For 14 crystals of space group R-3, we calculated the volume per atom and density with PBE, using the unnamed plane-wave code, and collect the results in the following table. The mean atomic mass in the table is not a result of the calculations. It follows directly from the chemical formula.

| crystal | volume per atom (Å³) | density (g/cm³) | mean atomic mass (u) |
|---|---|---|---|
| HfPdO3 | 12.863 | 8.6 | 66.6 |
| Cd4SiGeSn2O12 | 11.392 | 7.1 | 49.0 |
| LiBiO3 | 13.073 | 6.7 | 52.8 |
| GaInO3 | 11.585 | 6.7 | 46.5 |
| CuSnO3 | 11.741 | 6.5 | 46.1 |
| ZnSnO3 | 11.891 | 6.5 | 46.4 |
| CoSnO3 | 11.715 | 6.4 | 45.1 |
| AgSbO3 | 14.452 | 6.4 | 55.5 |
| La4Ti3O12 | 12.556 | 6.2 | 46.9 |
| NiPtF6 | 12.740 | 6.0 | 46.0 |
| ScGa3O6 | 10.532 | 5.5 | 35.0 |
| Sc3InO6 | 12.235 | 4.7 | 34.6 |
| ZnFeC2O6 | 9.868 | 4.1 | 24.1 |
| MnFeC2O6 | 10.264 | 3.7 | 23.1 |

Looking down the table, one sees that the volume per atom mostly follows the mean atomic mass: crystals with a higher mean atomic mass usually have a larger volume per atom. Cd4SiGeSn2O12 is an exception to this trend: its mean atomic mass is higher than that of NiPtF6 (49.0 u against 46.0 u), yet its volume per atom is smaller (11.392 Å³ against 12.740 Å³). The tendency is broken again by GaInO3 and Sc3InO6. For GaInO3 we find a higher mean atomic mass than for Sc3InO6, namely 46.5 u against 34.6 u, and yet a volume per atom of 11.585 Å³, which is smaller than the 12.235 Å³ found for Sc3InO6. The largest volume per atom in the table belongs to AgSbO3, with 14.452 Å³, and the smallest volume per atom to ZnFeC2O6, with 9.868 Å³.